Results for crystals of space group R3m: formation energy and density of states near the Fermi level

The table below gives the formation energy and density of states near the Fermi level of 10 crystals of space group R3m. All values were calculated with rSCAN in VASP 6.6.1.

| crystal | formation energy (eV/atom) | DOS within 0.2 eV of the Fermi level (states/eV per atom) |
|---|---|---|
| SiSn2Pb | 0.224 | 0.092 |
| Ge5Sn4Pb | 0.111 | 0.094 |
| AlInSbN | −0.108 | 0.201 |
| SiGe5Sn4 | 0.111 | 0.079 |
| Ti2GaN | −1.337 | 0.441 |
| Ti2InN | −1.218 | 0.561 |
| Ti2AlN | −1.303 | 0.443 |
| SiGeSn2 | 0.201 | 0.151 |
| AlBSbAs | 0.285 | 0.140 |
| Ti2SiN | −1.322 | 0.293 |

The formation energy ranges from −1.337 eV/atom for Ti2GaN to 0.285 eV/atom for AlBSbAs. If one sorts the crystals by formation energy, the density of states near the Fermi level mostly moves the other way: a higher formation energy tends to come with a lower density of states near the Fermi level. Compare AlBSbAs with SiGe5Sn4. The formation energy of AlBSbAs is higher (0.285 eV/atom against 0.111 eV/atom), while its density of states near the Fermi level is higher (0.140 states/eV per atom against 0.079 states/eV per atom), contrary to the tendency. If we separate the 4 crystals that contain titanium from the rest, their mean formation energy is −1.295 eV/atom, against 0.137 eV/atom for the rest.